## Elastic constant C12 and lattice parameter a of crystals of space group P2_13

PBE calculations in the unnamed code give the elastic constant C12 and lattice parameter a of the 6 crystals of space group P2_13 listed here.

```
crystal  C12 (GPa)   a (Å)
SnSO          87.7  5.8070
ZrTeO         92.1  6.0910
RuGe         140.7  4.8919
CoSi         146.0  4.4306
NiSi         163.3  4.5187
IrSi         193.7  4.7668
```

The elastic constant C12 is highest for IrSi and lowest for SnSO, at 193.7 GPa and 87.7 GPa. The lattice parameter a mostly falls as the elastic constant C12 rises: a higher elastic constant C12 tends to mean a smaller lattice parameter a. One exception is IrSi. Its elastic constant C12 is higher than that of CoSi, 193.7 GPa against 146.0 GPa, but its lattice parameter a is larger, 4.7668 Å against 4.4306 Å. For the 3 crystals that contain silicon, the mean elastic constant C12 is 167.7 GPa. For the rest it is 106.8 GPa.